Density, formation energy and volume per atom for a set of crystals of three elements

Here are the density, formation energy and volume per atom I calculated for 15 crystals of three elements, using PBEsol as implemented in VASP. The mean atomic mass is listed only for reference, since it follows from the formula rather than from the calculations.

\begin{tabular}{lrrrrr}
\hline
crystal & structure & mean atomic mass (u) & density (g/cm³) & formation energy (eV/atom) & volume per atom (Å³) \\
\hline
TaNbO5 & Immm & 51 & 6.094 & -2.825 & 13.8 \\
Mg2Pd3O8 & P6\_3mc & 38 & 5.751 & -1.218 & 11.0 \\
MgSnS2 & Pmmm & 52 & 4.129 & -0.904 & 20.8 \\
Mg4HfN4 & P-43m & 37 & 4.726 & -0.845 & 13.0 \\
CrSeO6 & P4/mmm & 28 & 4.040 & -0.678 & 11.7 \\
TiMoC2 & P4/mmm & 42 & 6.992 & -0.508 & 10.0 \\
ZrNbGe2 & Immm & 82 & 7.809 & -0.484 & 17.5 \\
Ga2AsP & Pmc2\_1 & 61 & 4.779 & -0.346 & 21.3 \\
InAgPt2 & P4/mmm & 153 & 15.590 & -0.315 & 16.3 \\
Ga4SbP3 & R3m & 62 & 4.647 & -0.272 & 22.0 \\
TiMo3Ge8 & Pm & 76 & 8.091 & -0.268 & 15.7 \\
Pb5TeSe4 & I-4m2 & 148 & 6.076 & -0.239 & 40.4 \\
Ag5Au3Sn8 & Pm & 130 & 9.611 & -0.096 & 22.5 \\
In2Ni3Cu3 & Pmm2 & 75 & 9.524 & -0.066 & 13.0 \\
FeSnH2 & Cmmm & 44 & 7.324 & 0.467 & 10.0 \\
\hline
\end{tabular}

The volume per atom and the mean atomic mass broadly go together here, so that a larger volume per atom usually comes with a higher mean atomic mass. Not every pair fits, though. Ga4SbP3 has a volume per atom of 22.0 Å³ and InAgPt2 one of 16.3 Å³, so Ga4SbP3 is the one with the larger volume per atom, and still its mean atomic mass of 62 u is lower than the 153 u of InAgPt2.